## Crystals of space group Pnma: static permittivity and formation energy

The table below lists the calculated static permittivity and formation energy of 10 crystals of space group Pnma. All values were obtained with PBEsol in the unnamed plane-wave code.

```
crystal  static relative permittivity  formation energy (eV/atom)
Bi2S3                           67.20                       −0.41
ThO2                            35.72                       −3.83
La3NbO7                         31.85                       −3.36
Y3NbO7                          25.33                       −3.42
BiBrO                           24.74                       −1.16
MgH2                            23.10                       −0.16
CaCl2                           13.67                       −2.44
BaF2                            12.16                       −3.88
BaCl2                           10.44                       −2.65
NaMgF3                           7.61                       −3.23
```

The highest formation energy in the table belongs to MgH2, at −0.16 eV/atom, and the lowest to BaF2, at −3.88 eV/atom. No clear connection between the formation energy and the static permittivity can be seen in these data.